## Calculated band gap, density and mean nearest-neighbour distance of crystals that contain caesium

Listed here are 13 crystals that contain caesium with their band gap, density and mean nearest-neighbour distance, calculated with PBEsol in the unnamed plane-wave code.

```
crystal                band gap (eV)  density (g/cm³)  mean nearest-neighbour distance (Å)
CsKICl (P4/mmm)                 3.94             3.07                                3.424
Cs2PtF6 (Fm-3m)                 2.80             5.24                                2.225
Cs4ZrHfBr12 (R-3m)              2.80             4.65                                2.878
Cs4ZrHfIBr11 (Cm)               2.43             4.67                                2.885
Cs2ScInBr6 (Fm-3m)              2.06             4.06                                2.953
Cs2Pb2O3 (R-3m)                 1.21             6.46                                2.464
CsAuO (I4/mmm)                  1.20             7.34                                2.340
Cs2GePbI4Br2 (I4/mmm)           0.72             4.86                                3.109
CsGeBr3 (R3m)                   0.47             4.48                                2.873
Cs2InBiBr6 (Fm-3m)              0.32             4.49                                3.116
Cs2PtI3F3 (Fmm2)                0.28             5.10                                2.470
Cs2AuAsCl6 (P4/mmm)             0.00             4.51                                2.716
CsKOs4O12 (I-4m2)               0.00             7.26                                2.024
```

The highest density in the table is that of CsAuO, 7.34 g/cm³. The lowest is that of CsKICl, 3.07 g/cm³. There is a tendency for the mean nearest-neighbour distance to decrease as the density increases.

Cs2GePbI4Br2 and CsGeBr3 go against this tendency. The density of Cs2GePbI4Br2 is higher (4.86 g/cm³ against 4.48 g/cm³), yet its mean nearest-neighbour distance is larger (3.109 Å against 2.873 Å). Averaged over the 3 crystals that contain oxygen, the density is 7.02 g/cm³. The other crystals average 4.51 g/cm³.